For 8 crystals that contain nitrogen, the minimum direct gap and effective electron mass were calculated with LDA, using SIESTA 5.4.2, and the results are collected in the following table. Structural relaxation was carried out beforehand, with r2SCAN.

```
crystal	minimum direct gap (eV)	electron mass (mₑ)
ZnH8Br2N4 (C2/m)	4.33	0.57
Ca2NF (P-3m1)	1.55	0.36
AlGa2BN4 (Pm)	3.11	0.34
GaAlN2 (Cm)	3.10	0.25
YSc3In4N8 (P3m1)	1.13	0.20
Sc3In4BN8 (P3m1)	0.56	0.20
AlGaInN3 (P6_3mc)	1.07	0.16
Ga5InN6 (P3m1)	0.80	0.13
```

The effective electron mass is largest for ZnH8Br2N4, at 0.57 mₑ, and smallest for Ga5InN6, at 0.13 mₑ. On the whole, the crystals with the larger minimum direct gap are also those with the larger effective electron mass. Not every pair follows this pattern. For AlGaInN3 the minimum direct gap is 1.07 eV and for Sc3In4BN8 it is 0.56 eV, so AlGaInN3 has the larger minimum direct gap, yet the effective electron mass of AlGaInN3, 0.16 mₑ, is smaller than the 0.20 mₑ of Sc3In4BN8.